## Crystals of three elements: calculated density, volume per atom and formation energy

I ran r2SCAN calculations in the unnamed plane-wave code for 11 crystals of three elements and collected their density, volume per atom and formation energy in the table below. Mean atomic masses are taken from the formulas, not from the calculations.

```
crystal          mean atomic mass (u)  density (g/cm³)  volume per atom (Å³)  formation energy (eV/atom)
W4Si7Ge (Imm2)                     84           10.206                13.621                       −0.25
MgSnO2 (P4/nmm)                    44            4.870                14.918                       −1.93
Sn4Te3S5 (R3m)                     85            5.056                27.859                       −0.33
ZnMoN2 (P3m1)                      47            7.816                10.057                        0.05
Ca2SF2 (P-3m1)                     30            2.890                17.262                       −3.50
InSbSe4 (Cmmm)                     92            5.466                27.974                       −0.15
Ga2In3As5 (R3m)                    86            5.442                26.197                       −0.39
LiH2N (Fddd)                        6            1.213                 7.856                       −0.56
RbTe2Se6 (R-3m)                    90            4.264                35.239                       −0.07
GaAlN2 (Cmmm)                      31            4.559                11.358                       −1.09
ZnCuS2 (P-4m2)                     48            4.359                18.387                       −0.59
```

The data show a positive link between formation energy and mean atomic mass, although some crystals may not follow it. I find that ZnMoN2 and Ga2In3As5 break the tendency. ZnMoN2 has the higher formation energy (0.05 eV/atom to −0.39 eV/atom), while its mean atomic mass, 47 u, is lower than that of Ga2In3As5, 86 u. No crystal in the table exceeds ZnMoN2 in formation energy (0.05 eV/atom), and none falls below Ca2SF2 (−3.50 eV/atom). The 3 crystals that contain sulfur have a mean formation energy of −1.47 eV/atom. For the others the mean is −0.55 eV/atom.